### Calculated longitudinal speed of sound, shear modulus and elastic constant C13 of crystals that contain barium

We report calculated longitudinal speed of sound, shear modulus and elastic constant C13 for 17 crystals that contain barium. Calculations used PET-MAD-S 1.6 in UPET.

\begin{tabular}{lrrrr}
\hline
crystal & structure & longitudinal speed of sound (km/s) & shear modulus (GPa) & C13 (GPa) \\
\hline
BaCdBiF & P4/nmm & 2.8 & 17.0 & 28.75 \\
BaWS4 & I4\_1/a & 3.3 & 9.8 & 24.54 \\
BaAlPb & P-6m2 & 3.4 & 24.3 & 18.32 \\
BaLiSb & P-6m2 & 3.6 & 21.5 & 10.75 \\
BaAsH & R3m & 3.6 & 19.5 & 23.00 \\
BaHfBiP & R3m & 3.6 & 36.7 & 44.35 \\
BaCd2TeC & P3m1 & 3.6 & 26.1 & 35.82 \\
BaCa2Sb2 & P-3m1 & 3.8 & 19.1 & 19.58 \\
BaHfNCl & R3m & 4.0 & 43.3 & 17.24 \\
Ba2ZnH6 & I4/mmm & 4.1 & 30.1 & 25.89 \\
BaAlGa & P-6m2 & 4.1 & 25.5 & 24.38 \\
BaScGeF & P4/nmm & 4.2 & 22.9 & 34.45 \\
BaRh2AsP & I4mm & 4.2 & 39.5 & 44.68 \\
Ba2Cu2AsP & P-6m2 & 4.3 & 36.1 & 35.54 \\
BaSrCu2S2F2 & P4mm & 4.5 & 30.9 & 50.97 \\
BaAlSi & P-6m2 & 5.3 & 40.7 & 24.58 \\
Ba3TiSn2O9 & P-3m1 & 6.7 & 107.3 & 86.30 \\
\hline
\end{tabular}

A higher shear modulus is mostly accompanied by a higher longitudinal speed of sound. Compared with BaScGeF, BaHfBiP has a higher shear modulus (36.7 GPa against 22.9 GPa), while its longitudinal speed of sound is lower (3.6 km/s against 4.2 km/s). Among the listed crystals, shear modulus is highest for Ba3TiSn2O9 (107.3 GPa) and lowest for BaWS4 (9.8 GPa).